None of the values in this table are measured. The electron affinity and band gap of these 7 films that contain lithium come from optB88-vdW calculations carried out in SIESTA 5.4.2. The crystal structures were relaxed beforehand with a different method, PBE.

| crystal | crystal structure | film | electron affinity (eV) | band gap (eV) |
|---|---|---|---|---|
| LiLa2RuO6(010) | P2_1/c | 11.6 Å | 4.80 | 0.341 |
| Li2Nb2SeO5(10-11) | – | 9 Å, Se at the surface | 4.68 | 2.017 |
| Li2Nb2SO5(10-11) | – | 9 Å, S at the surface | 4.54 | 2.358 |
| LiScS2(11-20) | R-3m | 5.5 Å | 3.93 | 0.960 |
| LiNbO3(10-11) | – | 9 Å, O at the surface | 3.81 | 3.563 |
| LiGaSe2(11-20) | R3m | 4.1 Å | 3.63 | 2.645 |
| LiGaS2(110) | I-42d | 8.0 Å | 3.62 | 2.771 |

If we sort the table by electron affinity, LiLa2RuO6(010) comes out on top with 4.80 eV and LiGaS2(110) at the bottom with 3.62 eV. In most cases, going to a crystal with a larger band gap brings a smaller electron affinity.

The tendency does not hold everywhere. Take Li2Nb2SeO5(10-11) and LiScS2(11-20): Li2Nb2SeO5(10-11) has the larger band gap, 2.017 eV against 0.960 eV, but its electron affinity of 4.68 eV is larger than the 3.93 eV of LiScS2(11-20). The mean electron affinity is 4.46 eV for the 4 crystals that contain oxygen and 3.73 eV for all the others.